Notes on crystals of four elements: minimum direct gaps

We look at 8 crystals of four elements in this table. The minimum direct gaps were calculated with PBEsol, using FLEUR. The structures used here come from an earlier relaxation with r2SCAN. The mean atomic mass is listed for comparison. It is worked out from the formula alone.

\begin{tabular}{lrrr}
\hline
crystal & structure & mean atomic mass (u) & minimum direct gap (eV) \\
\hline
Sr6BiSbN2 & Fm-3m & 88 & 0.3 \\
Y6ScInN8 & P2/m & 50 & 0.4 \\
ZnGa2GeN4 & I-42m & 42 & 1.7 \\
K2TaNbO6 & Fm-3m & 45 & 1.8 \\
Na2TaNbO6 & Fm-3m & 42 & 1.9 \\
Li2TaNbO6 & Fm-3m & 38 & 2.0 \\
CaTi2PbO6 & P4/mmm & 44 & 2.0 \\
SrCaZr2O6 & I-42m & 41 & 3.7 \\
\hline
\end{tabular}

In most cases a larger minimum direct gap goes with a lower mean atomic mass. Take CaTi2PbO6 and ZnGa2GeN4. The minimum direct gap of CaTi2PbO6 is larger, 2.0 eV against 1.7 eV. But its mean atomic mass is higher, 44 u against 42 u.